The table below gives the minimum direct gap and mean nearest-neighbour distance of 9 crystals that contain aluminium, as calculated with PBE+D3 in CP2K.

```
crystal    structure  minimum direct gap (eV)  mean nearest-neighbour distance (Å)
AlB5N6         P-62m                    3.408                               1.4888
AlIn2AsP2      I-4m2                    0.793                               2.5005
AlB7N8         P-6m2                    2.740                               1.5059
AlSb        wurtzite                    0.976                               2.6816
Al2SbP           R3m                    0.372                               2.4535
Al4Sb3As        Amm2                    0.468                               2.5857
K2NaAlF6       Fm-3m                    6.896                               2.0982
Al2GaAs3        P3m1                    1.028                               2.4729
AlGa2InP4      P-4m2                    1.354                               2.4013
```

Crystals with a larger mean nearest-neighbour distance tend, on the whole, to have a smaller minimum direct gap. Compare AlSb and Al2SbP: the mean nearest-neighbour distance is larger for AlSb (2.6816 Å against 2.4535 Å), whereas the minimum direct gap of AlSb is larger (0.976 eV against 0.372 eV). This does not follow the tendency. Averaged over the 3 crystals that contain antimony, the minimum direct gap amounts to 0.605 eV. For the others, the average is 2.703 eV.